I ran r2SCAN calculations in GPAW for 10 crystals of space group Fm-3m. The table gives the resulting maximum zone-centre phonon frequency without LO shift and band gap for each of them.

```
crystal     max. phonon at Γ, no LO shift (cm⁻¹)  band gap (eV)
Mg2FeH6                                  1993.05          2.466
Ca2FeH6                                  1752.75          2.016
Sr2FeH6                                  1656.82          1.829
Li3Bi                                     314.28          0.765
Cs2LiLuCl6                                286.86          5.859
Rb2PbCl6                                  281.71          1.619
Cs2PdBr6                                  244.93          0.872
Na3P                                      207.76          1.279
Na3As                                     183.91          0.852
Cs2SnI6                                   158.31          0.448
```

A higher maximum zone-centre phonon frequency without LO shift tends to come with a larger band gap here, although the pattern is not strict. Not every pair fits. The band gap of Li3Bi is smaller than that of Na3P (0.765 eV against 1.279 eV), although the maximum zone-centre phonon frequency without LO shift of Li3Bi is higher (314.28 cm⁻¹ against 207.76 cm⁻¹). Among the 3 crystals that contain iron, the maximum zone-centre phonon frequency without LO shift averages 1800.87 cm⁻¹. The remaining crystals average 239.68 cm⁻¹.